This table holds 16 crystals of four elements. Its columns give the mean nearest-neighbour distance and Debye temperature. All values came from PBEsol calculations in VASP.

```
crystal                mean nearest-neighbour distance (Å)  elastic Debye temperature (K)
CdPb2SeS2 (P-3m1)                                    2.864                          208.9
Y3ScPt4Sb4 (P-43m)                                   2.778                          279.4
InAgTeSe (I2_12_12_1)                                2.656                          166.3
Al3In2As3P2 (R3m)                                    2.439                          337.6
ScCuTeS (Pmm2)                                       2.438                          317.1
NiIrSiGe (Pmm2)                                      2.428                          387.9
Al6SbAs3P2 (P31m)                                    2.428                          386.8
Al2CuAuSe4 (I-4)                                     2.425                          229.6
ZnAg2SnS4 (I-42m)                                    2.392                          233.6
K2NaInF6 (Fm-3m)                                     2.280                          338.0
Al4As2PN (R3m)                                       2.222                          382.9
SrHf2CdO6 (Fm-3m)                                    2.207                          465.6
Mg4TiSnO8 (P2/m)                                     2.006                          683.2
Li3InCo2O6 (C2/m)                                    1.966                          522.8
BaSrMn2F12 (R-3m)                                    1.922                          338.4
NaLiB2C2 (P-6m2)                                     1.897                         1137.0
```

Mean nearest-neighbour distance and Debye temperature tended to move in opposite directions. A larger mean nearest-neighbour distance usually came with a lower Debye temperature. The tendency failed for Al3In2As3P2 and Al2CuAuSe4. Al3In2As3P2 had a larger mean nearest-neighbour distance (2.439 Å against 2.425 Å). But its Debye temperature of 337.6 K was higher than the 229.6 K of Al2CuAuSe4.

Another case went against the trend. We compared NiIrSiGe with K2NaInF6. The mean nearest-neighbour distance was larger for NiIrSiGe (2.428 Å against 2.280 Å). The Debye temperature of NiIrSiGe was higher than that of K2NaInF6, though (387.9 K against 338.0 K). BaSrMn2F12 and NaLiB2C2 had nearly the same mean nearest-neighbour distance, 1.922 Å and 1.897 Å. Their Debye temperature differed clearly: 338.4 K against 1137.0 K.